**Calculated distance to the site's neighbours, substitution energy and change in volume per atom of point defects in crystals that contain antimony**

Here we collect 9 point defects in crystals that contain antimony. For each one the table gives the distance to the site's neighbours, substitution energy and change in volume per atom, calculated with PET-OMAD-S using UPET.

| crystal | crystal structure | defect | mean distance to neighbours (Å) | substitution energy (eV) | change in volume (%) |
|---|---|---|---|---|---|
| GaSb | zinc blende | Sn-doped, cell of 32 atoms | 2.60 | 0.62 | 0.1 |
| Ga2SbAs | R3m | Ge-doped, cell of 28 atoms | 2.45 | 0.72 | -0.1 |
| Na2LiSbO4 | P-6m2 | Zn-doped, −1% biaxial strain in the (0001) plane, cell of 32 atoms | 1.96 | -0.61 | 2.3 |
| Al3SbAs2 | Imm2 | Zn-doped, cell of 30 atoms | 2.49 | 0.68 | -0.1 |
| La5Sb3 | P6_3/mcm | Pb-doped, cell of 32 atoms | 3.49 | 1.11 | 0.4 |
| K2NbSbO6 | Pmm2 | Na-doped, cell of 40 atoms | 2.79 | 0.28 | -0.5 |
| Al2GaBSb4 | P3m1 | Zn-doped, cell of 32 atoms | 2.56 | 0.30 | -0.6 |
| Hf5Sb4 | P6_3/mcm | Zr-doped, cell of 36 atoms | 3.21 | -0.40 | 0.1 |
| InAlSb2 | R3m | Pb-doped, cell of 28 atoms | 2.94 | 0.76 | 2.0 |

We do not see any clear link between change in volume per atom and distance to the site's neighbours for these crystals. The largest change in volume per atom in the table belongs to Zn-doped Na2LiSbO4 (2.3 %). The smallest change in volume per atom belongs to Zn-doped Al2GaBSb4 (-0.6 %). All defects here are neutral. Their energies refer to atoms exchanged with the pure elements.